Consider the following 9 crystals of the Cu3Au type. Their lattice parameter a, maximum atomic spin moment and degree of spin polarisation near the Fermi level were calculated using Quantum ESPRESSO 7.5 at the LDA level, and the results are given in the table. The mean atomic mass listed here is fixed by the formula and is not part of the computed data.

```
crystal	a (Å)	max. spin moment of an atom (μB)	mean atomic mass (u)	degree of spin polarisation (%)
FeNi3	3.447	2.75	58.0	59
FeCo3	3.440	2.35	58.2	35
MnPd3	3.811	3.65	93.5	13
MnPt3	3.838	3.56	160.0	36
Ni3Pt	3.563	0.63	92.8	59
MnCo3	3.392	1.69	57.9	35
Co3Ni	3.424	1.66	58.9	71
MnZn3	3.655	1.94	62.8	14
VPd3	3.807	1.16	92.6	91
```

As a general tendency, where the mean atomic mass is higher, the lattice parameter a is larger too. Compare Co3Ni with FeNi3: Co3Ni has the higher mean atomic mass, 58.9 u as against 58.0 u, and yet its lattice parameter a (3.424 Å) is smaller than that of FeNi3 (3.447 Å).